# Crystals of three elements compared by estimated Vickers hardness and Poisson's ratio

For 12 crystals of three elements, the estimated Vickers hardness and Poisson's ratio were calculated with GFN1-xTB, using tblite 0.8.0, and the results are collected in the following table. The column of mean atomic mass is obtained from the formula of each crystal rather than from the calculations.

```
crystal         mean atomic mass (u)  estimated Vickers hardness (GPa)  Poisson's ratio
Al4GaAs5 (I-4)                 55.23                                 4             0.31
Al4As3N (Pmm2)                 43.34                                 5             0.31
Al5As4P (Cm)                   46.56                                 5             0.31
AlGa2As3 (Pm)                  65.20                                 4             0.30
Al3Ga4As7 (P1)                 63.16                                 4             0.30
Al5As2P3 (Cm)                  37.77                                 5             0.29
Al6AsP5 (Cm)                   32.64                                 6             0.28
Al5GaP6 (P31m)                 32.54                                 6             0.27
SiGe5C6 (P31m)                 38.61                                17             0.24
B4AsN3 (P-43m)                 20.02                                33             0.19
B4P3N (P-43m)                  18.77                                24             0.18
B3AsP2 (Cm)                    28.22                                20             0.17
```

- Separating out the 3 crystals that contain boron gives a mean Poisson's ratio of 0.18 for this group and 0.29 for the others.
- In general, the Poisson's ratio decreases as the estimated Vickers hardness increases, although the correspondence is not strict.
- One departure concerns Al4As3N and AlGa2As3. With an estimated Vickers hardness of 5 GPa, Al4As3N exceeds AlGa2As3 (4 GPa), while its Poisson's ratio, at 0.31, is higher than that of AlGa2As3, at 0.30.